## Densities of states near the Fermi level across crystals that contain arsenic

The densities of states near the Fermi level below are computed values. We got them with PBEsol+D3 in GPAW, for 9 crystals that contain arsenic. We didn't relax the structures in this step. They'd been relaxed with PBE before. The mean atomic mass isn't a calculated result. It follows straight from the formula.

\begin{tabular}{lrrr}
\hline
crystal & structure & DOS within 0.2 eV of the Fermi level (states/eV per atom) & mean atomic mass (u) \\
\hline
Mg2CuAsP & P3m1 & 0.34 & 43.6 \\
Ga4AsN3 & Pmm2 & 0.09 & 49.5 \\
Mg3Cu3As4 & P-43m & 0.50 & 56.3 \\
Cu2AuAsS4 & P-42m & 0.47 & 65.9 \\
GaInAsN & Pmm2 & 0.24 & 68.4 \\
InBSbAs & Pmm2 & 0.48 & 80.6 \\
Cd2AsCl & R-3m & 0.21 & 83.8 \\
GaInSbAs & R3m & 0.12 & 95.3 \\
Cu2AuAsTe4 & P-42m & 0.57 & 113.7 \\
\hline
\end{tabular}

In this set of crystals, the mean atomic mass and the density of states near the Fermi level don't show a clear connection. Which crystal has the highest density of states near the Fermi level? That's Cu2AuAsTe4, at 0.57 states/eV per atom. The lowest belongs to Ga4AsN3, at 0.09 states/eV per atom.